Mean nearest-neighbour distance, density and formation energy of crystals that contain fluorine

The table below lists mean nearest-neighbour distance, density and formation energy for 10 crystals that contain fluorine. All values are calculated, using SevenNet-0 in SevenNet 0.13.0.

| crystal | structure | mean nearest-neighbour distance (Å) | density (g/cm³) | formation energy (eV/atom) |
|---|---|---|---|---|
| Ag2F | CdI2 type | 2.51 | 8.331 | -0.6967 |
| CdF2 | fluorite | 2.37 | 6.060 | -2.1569 |
| BaCdPF | P4/nmm | 2.71 | 5.365 | -1.8201 |
| ZnF2 | fluorite | 2.19 | 5.314 | -2.1564 |
| La2Y2N3F3 | Pm | 2.33 | 5.301 | -2.4743 |
| K2AuF4 | C2/m | 2.34 | 4.475 | -1.9454 |
| YHF | half-Heusler | 2.39 | 4.328 | -1.9463 |
| Rb2SnF6 | P-3m1 | 2.23 | 4.077 | -2.7310 |
| Cs2ClF | R-3m | 3.22 | 3.740 | -2.3010 |
| K2LiAlF6 | Fm-3m | 2.07 | 2.957 | -3.2006 |

K2LiAlF6 has the lowest density here, 2.957 g/cm³. At the other end is Ag2F, with 8.331 g/cm³. There is a rough trend. A higher density mostly comes with a higher formation energy. Compare CdF2 with K2AuF4. CdF2 has a higher density (6.060 g/cm³ against 4.475 g/cm³). Its formation energy, though, is lower: -2.1569 eV/atom against -1.9454 eV/atom.